Calculated minimum optical phonon frequency, band gap and electronic permittivity of crystals that contain oxygen

For 6 crystals that contain oxygen we calculated the minimum optical phonon frequency, band gap and electronic permittivity with PBEsol, using the unnamed plane-wave code. The results are collected in the table below.

```
crystal    structure  min. optical phonon at Γ (cm⁻¹)  band gap (eV)  electronic relative permittivity
Hf3TiO8         Immm                             52.3          2.645                               5.5
ZrHf3O8        P-42m                             79.7          4.371                               5.3
LaAgO2      P6_3/mmc                             25.7          2.980                               4.9
Mg2TiGeO6       C2/m                           −102.3          2.286                               4.9
WPb2O5          C2/m                             24.7          2.873                               4.6
LuNbO4          C2/m                             42.5          3.311                               4.4
```

Broadly speaking, the minimum optical phonon frequency follows the band gap: where one is larger, the other is usually higher. LaAgO2 and Hf3TiO8 depart from this pattern: with 2.980 eV against 2.645 eV, LaAgO2 has the larger band gap, yet its minimum optical phonon frequency of 25.7 cm⁻¹ is lower than the 52.3 cm⁻¹ found for Hf3TiO8. Of the crystals considered, ZrHf3O8 has the largest band gap, at 4.371 eV, whereas Mg2TiGeO6, at 2.286 eV, has the smallest.

Negative entries in the table denote imaginary phonon frequencies, which indicate that the structure is not stable in this form.